This table gives calculated maximum gap near the Fermi level and distance to the site's neighbours of 15 point defects in crystals that contain tellurium. The calculations were done with rev-vdW-DF2 in VASP.

```
crystal,crystal structure,defect,max. gap near the Fermi level (eV),mean distance to neighbours (Å)
ScGe2SbTe5,P3m1,5% I,0.382,3.1810
Ge2Sb2Te5,P-3m1,5% I,0.219,3.1497
Bi2Sb2Te5Se,Cm,"Br-doped, cell of 30 atoms",0.203,3.1301
SnBiSbTe4,R3m,"P-doped, cell of 28 atoms",0.219,2.9761
Ge2As2Te5,P-3m1,"Ga-doped, cell of 36 atoms",0.222,2.9686
MnBi2Te2S2,R3m,12.5% Sn,0.252,2.9468
Ge2BiSbTe5,P3m1,5% As,0.386,2.8369
W2TeSe3,P3m1,16.7% Sb,0.824,2.8057
YGe2SbTe5,P3m1,5% As,0.481,2.7740
MoTe2,P6_3/mmc,"Ta-doped, +1% biaxial strain in the (0001) plane, cell of 24 atoms",0.505,2.7704
Ge4TeSeS2,Pm,6.25% Ga,0.406,2.7497
Mo2Te3Se,P3m1,"Sb-doped, cell of 24 atoms",0.454,2.7385
Mo4Te7Se,P3m1,"W-doped, cell of 36 atoms",0.456,2.7310
MoTeSe,P3m1,8.33% Nb,0.352,2.6027
WTeSe,Pnnm,"As-doped, cell of 24 atoms",0.652,2.5742
```

In general, the distance to the site's neighbours decreases as the maximum gap near the Fermi level increases, though not in every case. Compare W2TeSe3 with 16.7% Sb and MoTeSe with 8.33% Nb. With 0.824 eV, the maximum gap near the Fermi level of W2TeSe3 with 16.7% Sb is larger than the 0.352 eV of MoTeSe with 8.33% Nb, yet its distance to the site's neighbours, 2.8057 Å, is larger than 2.6027 Å. The 4 crystals that contain bismuth have a mean maximum gap near the Fermi level of 0.265 eV, the others one of 0.450 eV. At 0.824 eV, the maximum gap near the Fermi level of W2TeSe3 with 16.7% Sb is the largest in the table. At 0.203 eV, that of Br-doped Bi2Sb2Te5Se is the smallest.